Computed minimum direct gap, mean nearest-neighbour distance and density of crystals of space group C2/m

The table lists the minimum direct gap, mean nearest-neighbour distance and density of 6 crystals of space group C2/m, which we calculate with r2SCAN+SOC in the unnamed code. Unlike the other columns, the mean atomic mass depends only on the formula.

```
crystal,minimum direct gap (eV),mean atomic mass (u),mean nearest-neighbour distance (Å),density (g/cm³)
Mg6Te5Se,1.062,72,2.8664,4.709
Si4Sn,0.736,46,2.3928,3.387
Si4Ge,1.109,37,2.3619,2.979
SrTaNO2,1.390,63,2.1310,7.928
ZrIn2F6,3.301,48,2.1247,4.148
Ta2O5,3.820,63,1.8667,5.991
```

- At 7.928 g/cm³, the density of SrTaNO2 exceeds that of every other crystal here, and at 2.979 g/cm³, the density of Si4Ge falls below all the rest.
- Crystals with a higher density mostly have a higher mean atomic mass as well.
- One exception involves SrTaNO2 and Mg6Te5Se. The density of SrTaNO2 is higher (7.928 g/cm³ against 4.709 g/cm³), but its mean atomic mass is lower (63 u against 72 u).
- The larger volume per atom of Mg6Te5Se explains why it is less dense than SrTaNO2 despite its heavier atoms: the volume per atom is 25.4 Å³ for Mg6Te5Se and 13.2 Å³ for SrTaNO2.